## Young's modulus, Debye temperature, Grüneisen parameter and entropy at 298 K in crystals that contain tin, computed values

The table lists Young's modulus, Debye temperature, Grüneisen parameter and entropy at 298 K for 8 crystals that contain tin, all calculated at the PET-OMAD-S level with UPET 0.3.1.

| crystal | Young's modulus (GPa) | elastic Debye temperature (K) | Grüneisen parameter at 300 K | entropy at 298 K (J/(K·mol of atoms)) |
|---|---|---|---|---|
| Sc6InSnC2 (Fm-3m) | 201.15 | 526 | 1.178 | 25.5 |
| Hf2Ni2GeSn (P-4m2) | 186.71 | 336 | 1.546 | 32.7 |
| Sc3SnB (Pm-3m) | 161.55 | 475 | 1.145 | 27.9 |
| SiSn (zinc blende) | 76.88 | 286 | 0.623 | 32.0 |
| SrSn (Cmcm) | 50.22 | 203 | 1.508 | 46.4 |
| SnSiO4 (I-4) | 37.65 | 277 | 0.237 | 19.9 |
| SnPb (P4/mmm) | 25.95 | 109 | 2.732 | 59.6 |
| Cs2HgSnTe4 (I-42m) | 21.58 | 117 | 1.606 | 52.7 |

The Grüneisen parameter ranges from 0.237 for SnSiO4 to 2.732 for SnPb. The entropy at 298 K mostly follows the Grüneisen parameter: the larger the one, the higher the other, with some exceptions. Not every pair fits. Sc6InSnC2 has 1.178 for the Grüneisen parameter and SiSn has 0.623, but the entropy at 298 K of Sc6InSnC2 (25.5 J/(K·mol of atoms)) is lower than that of SiSn (32.0 J/(K·mol of atoms)).

Some of these crystals exist only on paper. Calculations like these cannot say which ones can be made.